The minimum direct gap, density and lattice parameter a of crystals of space group P4/mmm that contain bromine, as calculated

Here are 6 crystals of space group P4/mmm that contain bromine with their minimum direct gap, density and lattice parameter a, calculated with PBE+D3(BJ) using GPAW.

```
crystal,minimum direct gap (eV),density (g/cm³),a (Å)
K2CaH2Br2,3.56,2.390,4.499
SrLi4S2Br2,2.63,2.762,4.404
K2SrH2Br2,2.97,2.486,4.668
K2CdH2Br2,2.78,3.380,4.282
SrLi4Se2Br2,2.66,3.243,4.485
K2ZnH2Br2,2.81,3.182,4.214
```

Of all the crystals here, K2SrH2Br2 has the largest lattice parameter a (4.668 Å) and K2ZnH2Br2 the smallest (4.214 Å). There is a tendency for a larger lattice parameter a to come with a lower density.

K2SrH2Br2 doesn't follow this. Its lattice parameter a is larger than that of K2CaH2Br2 (4.668 Å against 4.499 Å), yet its density, 2.486 g/cm³, is higher than the 2.390 g/cm³ of K2CaH2Br2. For K2CaH2Br2 and SrLi4Se2Br2, a similar lattice parameter a (4.499 Å, 4.485 Å) goes with a clearly different density (2.390 g/cm³, 3.243 g/cm³).